Electron affinity, minimum direct gap and ionisation energy of films that contain zinc

Calculated values, LDA in CP2K: electron affinity, minimum direct gap and ionisation energy for 9 films that contain zinc, one row per crystal. The crystal structures had been relaxed with HSE06 before these calculations.

```
crystal             crystal structure    film  electron affinity (eV)  minimum direct gap (eV)  ionisation energy (eV)
HgZnTe2(110)                    I-42d  13.4 Å                   4.274                      0.9                     5.2
Zn2GaNO2(100)                  Cmc2_1  14.4 Å                   4.648                      1.3                     6.0
Zn3HgS4(11-20)                   P3m1   7.7 Å                   4.297                      1.8                     6.1
ZrZnN2(11-20)                    P3m1   9.8 Å                   2.573                      2.3                     4.7
Y2ZnNiO6(11-20)                   R-3   5.4 Å                   6.009                      0.4                     6.4
Zn2Cd3Te3S2(11-20)                R3m   6.4 Å                   4.047                      1.6                     5.6
Zn4CdTeSe4(010)                  Imm2   6.2 Å                   4.094                      1.1                     5.1
ZnAlNO(100)                    Pca2_1  11.0 Å                   4.060                      1.8                     5.8
Mg2ZnCdO4(11-20)                 P3m1   8.3 Å                   4.424                      1.4                     5.8
```

As a rough rule, a larger electron affinity comes with a higher ionisation energy in these crystals. Compare HgZnTe2(110) and ZnAlNO(100). The electron affinity of HgZnTe2(110) is larger (4.274 eV against 4.060 eV), and still its ionisation energy is lower (5.2 eV against 5.8 eV). The 4 crystals that contain oxygen have a mean electron affinity of 4.785 eV, the others one of 3.857 eV. The electron affinity of Y2ZnNiO6(11-20), 6.009 eV, is the largest electron affinity here, while that of ZrZnN2(11-20), 2.573 eV, is the smallest electron affinity.